Computed gap between filled and empty levels and maximum shift of a host atom for germanium interstitials

The table below lists the calculated gap between filled and empty levels and maximum shift of a host atom of 9 germanium interstitials. All values were obtained with PBEsol in Quantum ESPRESSO 7.5.

```
crystal,crystal structure,defect,gap between filled and empty levels (eV),max. shift of a host atom (Å)
Si7Ge,R3m,"Ge interstitial, cell of 33 atoms",0.000,1.4
GeSiC2,P6_3mc,"Ge interstitial, cell of 33 atoms",0.000,2.3
HfSi4GeN8,I-4,"Ge interstitial, cell of 29 atoms",0.458,1.2
SiGeN2O,Cm,"Ge interstitial, cell of 31 atoms",2.038,0.9
Mg2Ge,antifluorite,"Ge interstitial, cell of 25 atoms",0.000,0.1
Ba2ZnGe2O7,P-42_1m,"Ge interstitial, cell of 25 atoms",2.049,1.5
Si3Ge3N8,P-6,"Ge interstitial, cell of 29 atoms",0.156,0.1
Ge2SiN4,Pm,"Ge interstitial, cell of 29 atoms",1.532,2.0
SiGeSn2O8,C2,"Ge interstitial, cell of 25 atoms",1.507,0.8
```

Averaged over the 3 crystals that contain oxygen, the gap between filled and empty levels is 1.865 eV, compared with 0.358 eV for the remaining ones. The gap between filled and empty levels does not follow the maximum shift of a host atom in any evident way across this set.